Calculations with rSCAN, carried out in GPAW 26.7.0, yielded the band gap, density and lattice parameter a of the 13 crystals with the cubic perovskite structure shown in the table. The mean atomic mass listed in the table is obtained from the formula alone.

| crystal | band gap (eV) | density (g/cm³) | mean atomic mass (u) | a (Å) |
|---|---|---|---|---|
| KMgF3 | 8.298 | 3.2 | 24.1 | 3.971 |
| NaMoS3 | 0.000 | 3.4 | 43.0 | 4.717 |
| RbCaF3 | 7.417 | 3.5 | 36.5 | 4.439 |
| KZnF3 | 4.583 | 4.1 | 32.3 | 4.036 |
| KPdF3 | 0.000 | 4.4 | 40.5 | 4.245 |
| RbCdF3 | 3.866 | 5.0 | 51.0 | 4.401 |
| SrTiO3 | 2.265 | 5.1 | 36.7 | 3.908 |
| SrSiO3 | 3.658 | 5.5 | 32.7 | 3.664 |
| KPtF3 | 0.000 | 6.0 | 58.2 | 4.312 |
| BaTiO3 | 2.132 | 6.1 | 46.6 | 3.999 |
| LaGaO3 | 3.849 | 7.2 | 51.3 | 3.897 |
| PbTiO3 | 1.881 | 8.3 | 60.6 | 3.934 |
| LuGaO3 | 3.546 | 8.8 | 58.5 | 3.803 |

The highest density in the table is found for LuGaO3 (8.8 g/cm³), the lowest for KMgF3 (3.2 g/cm³). As a rule, crystals whose density is higher also have a higher mean atomic mass. The tendency is not followed by SrSiO3 and NaMoS3. Although the density of SrSiO3 is higher (5.5 g/cm³ against 3.4 g/cm³), its mean atomic mass is lower than that of NaMoS3 (32.7 u against 43.0 u). The lower density of NaMoS3 compared with SrSiO3, despite its heavier atoms, is explained by the greater volume per atom, 21.0 Å³ against 9.8 Å³. A mean density of 6.8 g/cm³ is found for the 6 crystals that contain oxygen. The others average 4.2 g/cm³.